### Results for crystals that contain germanium: volume per atom, formation energy, minimum optical phonon frequency and maximum zone-centre phonon frequency without LO shift

I ran MACE-MPA-0 calculations in MACE for 10 crystals that contain germanium, and the table gives the resulting volume per atom, formation energy, minimum optical phonon frequency and maximum zone-centre phonon frequency without LO shift.

```
crystal     structure  volume per atom (Å³)  formation energy (eV/atom)  min. optical phonon at Γ (cm⁻¹)  max. phonon at Γ, no LO shift (cm⁻¹)
Ge4SnPb3         Pmm2                 31.25                        0.20                             28.1                                   169
Ge5Pb            P3m1                 26.12                        0.13                             39.0                                   248
SiGeSn2Se8       Imm2                 25.87                       −0.07                           −114.5                                   259
Pt8Si7Ge           Pm                 15.38                       −0.66                             19.2                                   369
Ir8Si7Ge           Cm                 14.62                       −0.66                             33.0                                   436
Ge5C3           P-43m                 14.59                        0.51                            118.2                                   538
PtRuSiGe         P4mm                 14.51                       −0.32                            −31.3                                   299
HfGe2SnO6        P4/m                 12.87                       −1.87                           −246.7                                   699
Co3PdSiGe        Pmma                 12.31                       −0.24                            −67.2                                   395
Zr3GeO8          Amm2                 11.50                       −2.96                            −40.4                                   742
```

As a rule, though not without exceptions, a larger volume per atom goes together with a lower maximum zone-centre phonon frequency without LO shift in this table. This does not hold for Ir8Si7Ge and PtRuSiGe. Although the volume per atom of Ir8Si7Ge is larger (14.62 Å³ compared with 14.51 Å³), its maximum zone-centre phonon frequency without LO shift is higher (436 cm⁻¹ compared with 299 cm⁻¹). The volume per atom ranges from 11.50 Å³ for Zr3GeO8 to 31.25 Å³ for Ge4SnPb3. Of the crystals listed, 3 contain tin. Their mean volume per atom is 23.33 Å³, while the others have a mean of 15.58 Å³. As is conventional, the table reports imaginary frequencies with a negative sign. A structure showing one or more of them is not stable in the form considered. These results say nothing about whether all the crystals can be made, and a number of them are purely hypothetical.